This entry collects volume per atom and density for 17 crystals of space group P3m1 that contain carbon. The values come from PBEsol calculations carried out in GPAW 26.7.0. The mean atomic mass column is derived from the formula, not from the calculations.

```
crystal     volume per atom (Å³)  density (g/cm³)  mean atomic mass (u)
Si5C7                      9.324              3.3                    19
TiSi5C6                   10.801              3.3                    22
VSi3C4                    10.615              3.6                    23
VSiC2                     10.847              3.9                    26
NbSi3C4                   11.232              4.2                    28
Si3GeC2                   12.982              3.9                    30
Ti3V3Si2C4                11.021              5.0                    33
VGaC2                     11.788              5.1                    36
TaSi3C4                   11.347              5.7                    39
TaNbSi3C5                 11.762              5.9                    42
Ge2SnC3                   13.290              6.2                    50
NbMoCN                    10.417              8.6                    54
TaSi2SnC2                 14.151              7.4                    63
Ge11C                     21.152              5.3                    68
ZrAl2W3C2                 13.866             10.8                    90
HfGeSnC                   19.210              8.3                    95
Hf3Al2W3C4                13.279             12.4                    99
```

The volume per atom and the mean atomic mass tend to go up and down together across the table. NbMoCN and Si3GeC2 run against this trend. The mean atomic mass of NbMoCN is higher (54 u versus 30 u), while its volume per atom is smaller (10.417 Å³ versus 12.982 Å³). Going down the group for one element, as in VSi3C4 10.615 Å³, NbSi3C4 11.232 Å³, TaSi3C4 11.347 Å³, the volume per atom grows with each step.